This data set lists the lattice parameter b and density of 8 crystals of space group C222, all calculated with optB88-vdW in CP2K.

```
crystal        b (Å)  density (g/cm³)
Si2GeO6        9.019            2.825
Si2SnO6        9.501            3.088
ZrTi3O8        9.948            4.067
Ti3GeO8        9.667            4.142
ZrTi2TaSi4Ge4  8.839            6.547
W2MoSi6        8.052            8.466
TaNb2Ge6       8.781            8.742
Ta2NbGe6       8.767            9.739
```

Of all entries, Ta2NbGe6 has the highest density, at 9.739 g/cm³, while Si2GeO6 has the lowest density, at 2.825 g/cm³. The lattice parameters b and densities in the table broadly move in opposite directions, so that a crystal with a larger lattice parameter b usually has a lower density. An example that runs the other way is ZrTi3O8, whose lattice parameter b of 9.948 Å is larger than the 9.019 Å of Si2GeO6, while its density, 4.067 g/cm³, is higher than the 2.825 g/cm³ found for Si2GeO6.